# Table of point defects in crystals that contain lead with distance to the site's neighbours and substitution energy

We tabulate the distance to the site's neighbours and substitution energy for 17 point defects in crystals that contain lead. Every entry was calculated. The method is PBEsol, and the program is GPAW.

\begin{tabular}{lrrrr}
\hline
crystal & crystal structure & defect & mean distance to neighbours (Å) & substitution energy (eV) \\
\hline
GePb & P3m1 & Ag-doped, cell of 24 atoms & 3.435 & 0.496 \\
SnPb & R-3m & Ag-doped, cell of 32 atoms & 3.271 & -0.002 \\
MgPb2Te2Se & P3m1 & Tl-doped, cell of 24 atoms & 3.197 & 0.522 \\
CdPbTe2 & R-3m & Cl-doped, cell of 28 atoms & 3.188 & -0.952 \\
SnPb3Te4 & R3m & Li-doped, cell of 32 atoms & 3.177 & -0.496 \\
Pb4Se3S & R-3m & Bi-doped, cell of 32 atoms & 3.104 & 2.031 \\
SnPbTeS & R3m & Bi-doped, cell of 28 atoms & 3.007 & 0.720 \\
PbSnS2 & Pmmm & Sb-doped, cell of 24 atoms & 2.999 & 1.540 \\
PbSe & rock salt & P-doped, cell of 32 atoms & 2.920 & 1.711 \\
Pb2TeS & R-3m & P-doped, cell of 28 atoms & 2.893 & 1.432 \\
CdPbTeSe & R3m & P-doped, cell of 28 atoms & 2.808 & 1.391 \\
Pb6SeS5 & P2/m & In-doped, cell of 24 atoms & 2.785 & 0.493 \\
SiGe2Pb & P-4m2 & Bi-doped, cell of 32 atoms & 2.785 & 0.744 \\
CaPbS2 & R-3m & Cu-doped, cell of 28 atoms & 2.742 & 5.107 \\
Si3Pb & P-4m2 & In-doped, cell of 32 atoms & 2.551 & -0.200 \\
PbF2 & Immm & Cu-doped, +1.6\% biaxial strain in the (110) plane, cell of 24 atoms & 2.458 & 3.521 \\
SiPbC2 & P-4m2 & Al-doped, cell of 32 atoms & 2.041 & -2.405 \\
\hline
\end{tabular}

Knowing the distance to the site's neighbours does not help to predict the substitution energy for these crystals. The distance to the site's neighbours hardly differs between In-doped Pb6SeS5 and Cu-doped CaPbS2. It is 2.785 Å and 2.742 Å. The substitution energy is clearly different, at 0.493 eV and 5.107 eV. All defects here carry no charge. The energies refer to exchange of atoms with the pure elements.